**Survey of films that contain molybdenum with respect to work function, surface energy, mean nearest-neighbour distance and density of states near the Fermi level**

The table below lists the work function, surface energy, mean nearest-neighbour distance and density of states near the Fermi level of 11 films that contain molybdenum, calculated with LDA in the unnamed code.

```
crystal,crystal structure,film,work function (eV),surface energy (J/m²),mean nearest-neighbour distance (Å),DOS within 0.2 eV of the Fermi level (states/eV per atom)
Ru3Mo(0001),P6_3/mmc,12.9 Å,5.00,2.920,2.5611,0.94
WMo2(10-10),CdI2 type,7.6 Å,4.47,3.580,2.5559,0.87
MnMoN2(11-20),P6_3/mmc,4.2 Å,4.57,2.860,1.9275,0.77
VMoN2(11-20),P6_3/mmc,4.2 Å,4.24,3.201,1.9682,0.76
WMoSi4(100),Cmmm,4.5 Å,4.53,2.545,2.5050,0.75
Nb2MoN3(100),Cmcm,8.8 Å,4.17,2.934,2.0993,0.62
WMo2C3(11-20),P-6m2,5.8 Å,4.69,4.075,2.0701,0.57
TiMo3C2N2(11-20),P-3m1,5.7 Å,4.18,3.398,2.0162,0.56
WMoN2(11-20),P3m1,8.7 Å,4.48,1.687,1.9637,0.55
Co2MoB4(001),Immm,12.3 Å,5.39,2.869,1.9065,0.41
MoSiC2(11-20),P6_3mc,4.6 Å,4.93,2.138,1.8483,0.32
```

Crystals with a larger mean nearest-neighbour distance tend to have a higher density of states near the Fermi level as well, although the relation is not strict. One departure from the trend concerns WMo2C3(11-20) and MnMoN2(11-20). With a mean nearest-neighbour distance of 2.0701 Å, WMo2C3(11-20) lies above MnMoN2(11-20) at 1.9275 Å, but its density of states near the Fermi level, 0.57 states/eV per atom, is lower than that of MnMoN2(11-20), 0.77 states/eV per atom. The tendency likewise fails for Nb2MoN3(100) relative to VMoN2(11-20). With values of 2.0993 Å and 1.9682 Å, the mean nearest-neighbour distance of Nb2MoN3(100) is larger, whereas its density of states near the Fermi level (0.62 states/eV per atom) is lower than that of VMoN2(11-20) (0.76 states/eV per atom). No crystal in the table exceeds the mean nearest-neighbour distance of Ru3Mo(0001), which is 2.5611 Å, and none falls below that of MoSiC2(11-20), which is 1.8483 Å.